**Point defects in crystals that contain indium, with calculated distance to the site's neighbours and change in volume per atom**

Below are 12 point defects in crystals that contain indium. For each, the table gives distance to the site's neighbours and change in volume per atom as calculated with PET-OMat-S in UPET.

| crystal | crystal structure | defect | mean distance to neighbours (Å) | change in volume (%) |
|---|---|---|---|---|
| AlGaInN3 | P3m1 | 25% Cd | 2.231 | 3.8 |
| YInO3 | R3c | 12.5% Ce | 2.272 | 1.3 |
| Al2GaInN4 | I-4 | Zn-doped, cell of 32 atoms | 2.037 | 1.3 |
| In2O3 | Ia-3 | Cd-doped, cell of 40 atoms | 2.326 | 0.6 |
| YAlGaInO6 | R3 | Sn-doped, cell of 40 atoms | 2.177 | 0.4 |
| GaIn2Sb3 | P3m1 | Hf-doped, cell of 24 atoms | 2.813 | 0.2 |
| In6Sb2As3P | P3m1 | Cd-doped, cell of 36 atoms | 2.736 | -0.5 |
| Al7InAs2P6 | C2 | Ru-doped, cell of 32 atoms | 2.334 | -0.5 |
| In2TeSe | R-3m | S-doped, cell of 28 atoms | 2.931 | -0.9 |
| InBP2 | P3m1 | Ge-doped, cell of 36 atoms | 2.359 | -1.1 |
| Al4InSb5 | R3m | S-doped, cell of 30 atoms | 2.633 | -1.4 |
| In5Sb2P3 | R3m | 25% Si | 2.648 | -2.9 |

A larger distance to the site's neighbours mostly goes with a smaller change in volume per atom in this table. Hf-doped GaIn2Sb3 goes against this: its distance to the site's neighbours is larger than that of Ge-doped InBP2 (2.813 Å against 2.359 Å), yet its change in volume per atom is larger (0.2 % against -1.1 %). The 4 crystals that contain gallium have a mean change in volume per atom of 1.4 %. The others have a mean change in volume per atom of -0.7 %. AlGaInN3 with 25% Cd has the largest change in volume per atom in the table, 3.8 %. In5Sb2P3 with 25% Si has the smallest change in volume per atom, -2.9 %.